Calculated distance to the site's neighbours and density of states near the Fermi level of point defects in crystals that contain titanium

The following table collects distance to the site's neighbours and density of states near the Fermi level for 13 point defects in crystals that contain titanium. These are calculated values, obtained with PBEsol using Quantum ESPRESSO.

| crystal | crystal structure | defect | mean distance to neighbours (Å) | DOS within 0.4 eV of the Fermi level (states/eV per atom) |
|---|---|---|---|---|
| TiMoP | Pmn2_1 | 25% W | 2.643 | 0.57 |
| Li3Ti4O8 | C2/m | 25% Hf | 2.086 | 0.26 |
| TiNbPb2O6 | Pmm2 | 16.7% N | 2.224 | 0.00 |
| TiH2 | I4/mmm | 12.5% O | 2.116 | 0.34 |
| TiN | rock salt | 25% Zr | 2.157 | 0.41 |
| TiCdNi | P-62m | 16.7% Au | 2.800 | 0.88 |
| Ti4CN3 | R-3m | O-doped, cell of 32 atoms | 2.170 | 0.38 |
| Ti2Ta2NbC5 | R3m | 25% W | 2.177 | 0.32 |
| TiAu2 | I4/mmm | 11.1% Zr, −0.8% biaxial strain in the (001) plane | 2.821 | 0.61 |
| Ti7C2N5 | C2/m | 20% P | 2.381 | 0.39 |
| TiMo3 | Pm-3n | Ta-doped, cell of 32 atoms | 2.912 | 0.89 |
| Zr2Ti3N5 | R-3m | 20% P | 2.559 | 0.44 |
| TiMoN2 | P-3m1 | Hf-doped, cell of 36 atoms | 2.168 | 0.34 |

If we compare the distance to the site's neighbours with the density of states near the Fermi level, we see a general tendency for a larger distance to the site's neighbours to come with a higher density of states near the Fermi level. The tendency is not without exceptions. Compare TiNbPb2O6 with 16.7% N with TiN with 25% Zr: the distance to the site's neighbours of TiNbPb2O6 with 16.7% N, 2.224 Å, is larger than the 2.157 Å of TiN with 25% Zr, and yet the density of states near the Fermi level of TiNbPb2O6 with 16.7% N, 0.00 states/eV per atom, is lower than that of TiN with 25% Zr, 0.41 states/eV per atom. The density of states near the Fermi level ranges from 0.00 states/eV per atom for TiNbPb2O6 with 16.7% N to 0.89 states/eV per atom for Ta-doped TiMo3.